Calculated net spin moment per atom, band gap on the k-point mesh and volume per atom of crystals of space group Pnma

This table gives the net spin moment per atom, band gap on the k-point mesh and volume per atom of 12 crystals of space group Pnma as calculated with PBE+U in VASP. Gaps under 0.1 eV are given as zero.

| crystal | net moment per atom (μB) | gap on the k-point mesh (eV) | volume per atom (Å³) |
|---|---|---|---|
| EuCoGe | 2.3 | 0.00 | 19.00 |
| LuNiO3 | 0.2 | 0.00 | 10.51 |
| Gd2RhAs3 | 0.0 | 0.00 | 22.54 |
| MnAsO4F | 0.4 | 0.00 | 13.06 |
| EuAlAu | 2.4 | 0.00 | 23.36 |
| EuAgHg | 2.4 | 0.00 | 27.15 |
| MnAlGeO4 | 0.0 | 0.26 | 11.81 |
| CrAsO4F | 0.3 | 0.56 | 13.31 |
| GdTlAg2S3 | 1.0 | 1.47 | 23.55 |
| EuIBr | 2.3 | 2.91 | 33.91 |
| CaMnSiO4 | 0.0 | 3.02 | 13.18 |
| GdSeClO3 | 1.2 | 4.40 | 19.96 |

- Splitting the table into the 4 crystals that contain europium and the rest gives mean net spin moment per atom values of 2.3 μB and 0.4 μB.
- The net spin moment per atom and the volume per atom move mostly in the same direction: a larger net spin moment per atom usually goes with a larger volume per atom.
- MnAsO4F and Gd2RhAs3 go against this tendency: MnAsO4F has the larger net spin moment per atom (0.4 μB against 0.0 μB), yet its volume per atom is smaller, 13.06 Å³ against 22.54 Å³.
- A further exception is EuCoGe: its net spin moment per atom of 2.3 μB is larger than that of GdTlAg2S3 (1.0 μB), yet its volume per atom of 19.00 Å³ is smaller than that of GdTlAg2S3, which is 23.55 Å³.

Not all of the crystals here are known to be makeable. Some exist only on paper, and the calculations do not settle the question.